Computed lattice parameter b, lattice parameter a and density for crystals of space group Fmmm that contain sulfur

The table lists the lattice parameter b, lattice parameter a and density of 7 crystals of space group Fmmm that contain sulfur, calculated with SevenNet-0 in SevenNet 0.13.0.

\begin{tabular}{lrrr}
\hline
crystal & b (Å) & a (Å) & density (g/cm³) \\
\hline
Rb2Co3S4 & 9.693 & 5.6681 & 4.1 \\
Rb2Ni3S4 & 9.891 & 5.9768 & 3.8 \\
Rb2Cu3S4 & 10.034 & 6.0846 & 3.8 \\
Ga2TeS & 11.201 & 6.5266 & 4.7 \\
Rb2Pt3S4 & 10.673 & 6.6716 & 6.0 \\
GaInTeS & 10.911 & 7.0173 & 5.1 \\
GaTlTeS & 10.559 & 7.2901 & 6.4 \\
\hline
\end{tabular}

GaTlTeS has the largest lattice parameter a in the table, at 7.2901 Å, and Rb2Co3S4 the smallest, at 5.6681 Å. The table shows a tendency for the density to increase along with the lattice parameter a. The tendency does not hold between Rb2Cu3S4 and Rb2Co3S4: the lattice parameter a is 6.0846 Å for Rb2Cu3S4 and 5.6681 Å for Rb2Co3S4, but the density is 3.8 g/cm³ for Rb2Cu3S4 and 4.1 g/cm³ for Rb2Co3S4, so Rb2Cu3S4 has the lower density. The 3 crystals that contain tellurium have a mean lattice parameter a of 6.9447 Å, the others a mean of 6.1003 Å.